The table lists the density and mean nearest-neighbour distance of 9 crystals of space group Imm2, calculated with PBE in VASP 6.6.1. No calculation is needed for the mean atomic mass, which follows from the formula.

| crystal | mean atomic mass (u) | density (g/cm³) | mean nearest-neighbour distance (Å) |
|---|---|---|---|
| Ge5Sn3C2 | 74.33 | 5.63 | 2.348 |
| Hg3TeSe2 | 147.89 | 7.50 | 2.742 |
| HfTaMoC3 | 81.90 | 12.01 | 2.230 |
| Hf3Pb3N8 | 90.65 | 10.26 | 2.177 |
| CdCuSn2O4 | 59.67 | 5.42 | 2.084 |
| HgPb2Te3 | 166.30 | 8.01 | 3.057 |
| VNiCu | 57.73 | 8.07 | 2.523 |
| Cd2SnTe2Se | 112.95 | 6.63 | 2.952 |
| GeSb2Te2Se2 | 104.18 | 5.67 | 2.731 |

The mean nearest-neighbour distance ranges from 2.084 Å for CdCuSn2O4 to 3.057 Å for HgPb2Te3. As a rule, the mean nearest-neighbour distance is larger for the crystals whose mean atomic mass is higher. Hf3Pb3N8 departs from the tendency relative to VNiCu: a higher mean atomic mass (90.65 u against 57.73 u) with a smaller mean nearest-neighbour distance (2.177 Å against 2.523 Å).

With PBE, volumes usually come out slightly above measured values, which makes densities slightly too low.